## Results for crystals that contain sulfur: volume per atom, bulk modulus and formation energy

Computed values of the volume per atom, bulk modulus and formation energy are given for 15 crystals that contain sulfur. We used PBE+D3(BJ) within GPAW. Unlike the other columns, the mean atomic mass comes from the formula.

```
crystal           volume per atom (Å³)  bulk modulus (GPa)  formation energy (eV/atom)  mean atomic mass (u)
SiS2 (Pa-3)                       15.3              112.00                     -0.3599                 30.74
WSeS (P6_3mc)                     18.5               62.16                     -0.7587                 98.29
CdS (wurtzite)                    25.0               59.76                     -0.6997                 72.23
ReSeS (P6_3mc)                    17.8               56.58                     -0.2665                 99.08
TaS2 (CdI2 type)                  18.5               53.12                     -1.1724                 81.69
ZrTiS6 (Pm)                       19.0               45.22                     -1.2631                 41.43
SiSeS (P3m1)                      19.3               44.73                     -0.5142                 46.37
HfTiS4 (P-3m1)                    19.9               42.86                     -1.5398                 59.10
In2S3 (R-3m)                      22.0               41.05                     -0.6672                 65.16
ZrHfSe2S2 (P3m1)                  23.0               38.50                     -1.5212                 81.96
LiBiSCl2 (Cmcm)                   21.4               38.31                     -1.2344                 63.78
Hf3Se5S (P3m1)                    23.7               38.27                     -1.3952                106.93
ZrHf2Se5S (P3m1)                  23.8               37.07                     -1.3972                 97.24
SnS2 (P6_3mc)                     22.5               36.15                     -0.5551                 60.94
GaInS2 (P-3m1)                    23.8               32.62                     -0.6438                 62.17
```

Crystals with a larger volume per atom tend to have a lower bulk modulus. The trend is not strict. An exception appears for CdS and LiBiSCl2. Their volumes per atom are 25.0 Å³ and 21.4 Å³, so the volume per atom of CdS is larger. Their bulk moduli are 59.76 GPa and 38.31 GPa, so the bulk modulus of CdS is higher. The bulk modulus spans from 32.62 GPa for GaInS2 to 112.00 GPa for SiS2.